Elastic constant C44 and volume per atom in crystals of three elements

Calculations with r2SCAN+D3(BJ)-ATM in the unnamed code give the elastic constant C44 and volume per atom shown here. The set holds 6 crystals of three elements. The mean atomic mass is not a calculated result. It follows from the formula.

```
crystal   structure  C44 (GPa)  volume per atom (Å³)  mean atomic mass (u)
TiSiO4      P-42_1m        170                 9.003                  23.3
ZrSiO4      P-42_1m         73                10.125                  30.6
ZnSiN2         P3m1         78                10.371                  30.4
Al2PN           R3m         58                14.883                  24.7
GaAlAs2       P-4m2         60                22.576                  61.6
Ga3Sb2As      I-4m2         48                26.414                  87.9
```

Of all the crystals here, TiSiO4 has the highest elastic constant C44. Its value is 170 GPa. The lowest elastic constant C44 is that of Ga3Sb2As, 48 GPa. Crystals with a larger volume per atom mostly have a lower elastic constant C44. The trend is not strict.

Take ZnSiN2 and ZrSiO4. ZnSiN2 has the larger volume per atom, 10.371 Å³ against 10.125 Å³. But its elastic constant C44 is higher, 78 GPa against 73 GPa. Of the crystals listed, 3 contain silicon. On average their elastic constant C44 is 107 GPa, against 55 GPa for the rest.